Calculated maximum zone-centre phonon frequency without LO shift, density, density of states near the Fermi level and minimum optical phonon frequency for crystals that contain tellurium

Here we have 9 crystals that contain tellurium, and for each one the table lists the maximum zone-centre phonon frequency without LO shift, density, density of states near the Fermi level and minimum optical phonon frequency, which we calculated with PBE+D3(BJ) in the unnamed code.

```
crystal     structure  max. phonon at Γ, no LO shift (cm⁻¹)  density (g/cm³)  DOS within 0.2 eV of the Fermi level (states/eV per atom)  min. optical phonon at Γ (cm⁻¹)
MoSnTe2Se2      P-6m2                                   339              7.2                                                      0.310                            15.63
NbMoTe2Se2      P-6m2                                   331              7.4                                                      0.814                            28.54
TaMoTe2Se2      P-6m2                                   328              8.5                                                      0.842                            28.10
ScGaTe3          P3m1                                   298              5.4                                                      0.294                           -30.91
NaGaTeSe        P-6m2                                   243              4.2                                                      0.991                           -33.74
GaSbTe2Se         R3m                                   185              6.4                                                      0.179                            35.05
PtTe2       CdI2 type                                   170             10.3                                                      0.418                           103.20
SnTeSe            R3m                                   169              6.6                                                      0.599                            66.82
PtSnTe4          C2/m                                   162              8.4                                                      0.435                            52.75
```

- The minimum optical phonon frequency spans from -33.74 cm⁻¹ for NaGaTeSe up to 103.20 cm⁻¹ for PtTe2.
- Now compare minimum optical phonon frequency with maximum zone-centre phonon frequency without LO shift: crystals with a higher minimum optical phonon frequency mostly have a lower maximum zone-centre phonon frequency without LO shift.
- If you compare NbMoTe2Se2 with NaGaTeSe, it goes against the trend. NbMoTe2Se2 has the higher minimum optical phonon frequency (28.54 cm⁻¹ against -33.74 cm⁻¹), and still its maximum zone-centre phonon frequency without LO shift (331 cm⁻¹) is higher than that of NaGaTeSe (243 cm⁻¹).
- Going by the trend, PtTe2 has the higher minimum optical phonon frequency, 103.20 cm⁻¹ against 52.75 cm⁻¹ for PtSnTe4, so one would expect the usual ordering in maximum zone-centre phonon frequency without LO shift. It does not hold here either, since 170 cm⁻¹ for PtTe2 is higher than 162 cm⁻¹ for PtSnTe4.
- Take the 3 crystals that contain gallium. Their mean minimum optical phonon frequency is -9.87 cm⁻¹. For the remaining crystals it's 49.17 cm⁻¹.

A quick word on the signs in this table. Negative phonon frequencies here represent imaginary frequencies, which tell us that the structure is not stable in the form we gave it. So a word of caution: whether every crystal here can be made is not something these calculations show, and a few are known only on paper.